**Crystals that contain arsenic: mean nearest-neighbour distance, effective electron mass and minimum direct gap**

For 11 crystals that contain arsenic, we calculated the mean nearest-neighbour distance, effective electron mass and minimum direct gap. The calculations used vdW-DF-cx and were carried out in SIESTA 5.4.2. The mean atomic mass is not a computed result. It follows directly from each formula.

| crystal | mean atomic mass (u) | mean nearest-neighbour distance (Å) | electron mass (mₑ) | minimum direct gap (eV) |
|---|---|---|---|---|
| LiAsBr4 (C2/m) | 66.9 | 2.682 | 0.58 | 2.04 |
| ZnCdAs4 (F222) | 79.6 | 2.545 | 0.07 | 0.76 |
| AlInAs2 (R3m) | 72.9 | 2.522 | 0.04 | 0.49 |
| Al3SbAs2 (P3m1) | 58.8 | 2.514 | 0.10 | 0.73 |
| MgGeAs2 (Pna2_1) | 61.7 | 2.505 | 0.06 | 0.61 |
| GaAlAs2 (Cm) | 61.6 | 2.478 | 0.07 | 0.91 |
| Al5As4P (R3m) | 46.6 | 2.447 | 0.32 | 2.07 |
| Al2AsP (R3m) | 40.0 | 2.415 | 0.32 | 2.18 |
| GaAsP2Se6 (R3) | 68.0 | 2.380 | 0.25 | 0.77 |
| AlCuAsCl (R3m) | 50.2 | 2.360 | 0.20 | 1.36 |
| AlBAsN (P-6m2) | 31.7 | 1.897 | 0.17 | 0.73 |

At the top of the effective electron mass scale sits LiAsBr4, with 0.58 mₑ. At the bottom sits AlInAs2, with 0.04 mₑ. In most cases, the crystals with the larger minimum direct gap also show the larger effective electron mass. Compare GaAlAs2 with AlBAsN. The minimum direct gap is 0.91 eV for GaAlAs2 and 0.73 eV for AlBAsN. The effective electron mass is 0.07 mₑ for GaAlAs2 and 0.17 mₑ for AlBAsN. So GaAlAs2 has the larger minimum direct gap but the smaller effective electron mass. By minimum direct gap, LiAsBr4 and Al5As4P are close to twins, at 2.04 eV and 2.07 eV. By effective electron mass, they are clearly apart, at 0.58 mₑ and 0.32 mₑ.